## Calculated distance to the site's neighbours and change in volume per atom of point defects in crystals that contain carbon

Given below are distance to the site's neighbours and change in volume per atom of 11 point defects in crystals that contain carbon, as calculated with MACE-MPA-0 using MACE 0.3.16.

| crystal | crystal structure | defect | mean distance to neighbours (Å) | change in volume (%) |
|---|---|---|---|---|
| Zr4HfCN4 | R3m | 25% P | 2.606 | 8.805 |
| Ti3AlC | Pm-3m | 25% Pb | 3.002 | 2.072 |
| Nb2CS | P6_3/mmc | P-doped, cell of 32 atoms | 2.420 | 1.738 |
| HfNb3C4 | R-3m | Y-doped, cell of 32 atoms | 2.380 | 1.434 |
| GeSnC2 | P3m1 | 12.5% Sb | 2.162 | 1.358 |
| CaC2 | C2/m | Ge-doped, cell of 72 atoms | 1.764 | 1.264 |
| TaSi3C4 | P3m1 | Sc-doped, cell of 32 atoms | 2.196 | 1.104 |
| SiC4 | R3m | B-doped, cell of 40 atoms | 1.872 | 0.268 |
| VC | rock salt | N-doped, cell of 32 atoms | 2.136 | -0.052 |
| SiCO4 | C222_1 | 12.5% N | 1.349 | -0.862 |
| Hf8C5 | R-3m | N-doped, cell of 26 atoms | 2.297 | -0.926 |

At 8.805 %, the change in volume per atom of Zr4HfCN4 with 25% P is the largest in the table. The smallest is that of N-doped Hf8C5, at -0.926 %. A larger distance to the site's neighbours mostly goes with a larger change in volume per atom here. The trend is not followed by N-doped Hf8C5 and Ge-doped CaC2. The distance to the site's neighbours of N-doped Hf8C5 is larger (2.297 Å, against 1.764 Å for Ge-doped CaC2), while the change in volume per atom of N-doped Hf8C5, at -0.926 %, is smaller than the 1.264 % of Ge-doped CaC2.